Defect formation energy and maximum shift of a host atom of nitrogen interstitials

The table contains 10 nitrogen interstitials together with their defect formation energy and maximum shift of a host atom, which were calculated with PET-OMat-S+D3(BJ) in UPET.

```
crystal    crystal structure                            defect  defect formation energy (eV)  max. shift of a host atom (Å)
AlN                 wurtzite  N interstitial, cell of 37 atoms                         4.587                            0.7
Al2GaInN4              P-42m  N interstitial, cell of 65 atoms                         3.579                            0.7
SiGe5N8                  I-4  N interstitial, cell of 29 atoms                         3.786                            0.6
ZnGeN2                  P3m1  N interstitial, cell of 37 atoms                         3.171                            0.8
YSc2InN4                Pmmm  N interstitial, cell of 33 atoms                         2.148                            0.7
Ba2ZnAsN              P2_1/m  N interstitial, cell of 31 atoms                         0.607                            0.6
GaN                 wurtzite  N interstitial, cell of 37 atoms                         5.552                            0.6
Si3Ge3N8                Imm2  N interstitial, cell of 29 atoms                         4.447                            0.5
ScAlN2                P4/mmm  N interstitial, cell of 33 atoms                         1.317                            0.7
Ga2AsN                 P-4m2  N interstitial, cell of 33 atoms                         0.718                            0.6
```

Across the table, the maximum shift of a host atom did not follow the defect formation energy in any clear way. The highest defect formation energy in the table was found for the N interstitial in GaN, at 5.552 eV, while the lowest defect formation energy was that of the N interstitial in Ba2ZnAsN, at 0.607 eV.

The defects were neutral, and their energies were taken for atoms exchanged with the pure elements.